## Tabulated volume per atom, density and Fermi velocity for crystals of two elements

For 12 crystals of two elements, the volume per atom, density and Fermi velocity were computed with SIESTA using RPBE. The values are collected in the table below. RPBE usually gives volumes slightly larger than measured, and so densities slightly too low.

```json
[
  {"crystal": "RuMo (P4/mmm)", "volume per atom (Å³)": 15.06, "density (g/cm³)": 10.86, "mean Fermi velocity (×10⁵ m/s)": 5.8},
  {"crystal": "HfN (rock salt)", "volume per atom (Å³)": 11.98, "density (g/cm³)": 13.34, "mean Fermi velocity (×10⁵ m/s)": 10.6},
  {"crystal": "NbCu (CsCl type)", "volume per atom (Å³)": 15.61, "density (g/cm³)": 8.32, "mean Fermi velocity (×10⁵ m/s)": 3.9},
  {"crystal": "VN (NiAs type)", "volume per atom (Å³)": 8.92, "density (g/cm³)": 6.05, "mean Fermi velocity (×10⁵ m/s)": 2.6},
  {"crystal": "Zr2Ag (I4/mmm)", "volume per atom (Å³)": 22.06, "density (g/cm³)": 7.28, "mean Fermi velocity (×10⁵ m/s)": 4.0},
  {"crystal": "NiSi (rock salt)", "volume per atom (Å³)": 13.77, "density (g/cm³)": 5.23, "mean Fermi velocity (×10⁵ m/s)": 7.7},
  {"crystal": "Pt2O (CdI2 type)", "volume per atom (Å³)": 13.98, "density (g/cm³)": 16.09, "mean Fermi velocity (×10⁵ m/s)": 2.8},
  {"crystal": "ZrN (rock salt)", "volume per atom (Å³)": 12.36, "density (g/cm³)": 7.07, "mean Fermi velocity (×10⁵ m/s)": 10.1},
  {"crystal": "NbN (rock salt)", "volume per atom (Å³)": 11.01, "density (g/cm³)": 8.06, "mean Fermi velocity (×10⁵ m/s)": 8.2},
  {"crystal": "ZrTa (Cmmm)", "volume per atom (Å³)": 20.61, "density (g/cm³)": 10.97, "mean Fermi velocity (×10⁵ m/s)": 4.0},
  {"crystal": "PtRh (R-3m)", "volume per atom (Å³)": 15.14, "density (g/cm³)": 16.34, "mean Fermi velocity (×10⁵ m/s)": 3.9},
  {"crystal": "TiAl2 (P-3m1)", "volume per atom (Å³)": 16.94, "density (g/cm³)": 3.33, "mean Fermi velocity (×10⁵ m/s)": 3.8}
]
```

No clear relation between density and volume per atom emerges from this table. For any crystal, dividing the mean atomic mass by the volume per atom yields the density. If mass is taken in u and volume in Å³, the factor 1.6605 converts the quotient to g/cm³. Similar as they are in density (10.86 g/cm³ for RuMo, 10.97 g/cm³ for ZrTa), these two crystals are far apart in volume per atom (15.06 Å³ and 20.61 Å³). Of the crystals listed, PtRh has the highest density, at 16.34 g/cm³, and TiAl2 the lowest, at 3.33 g/cm³.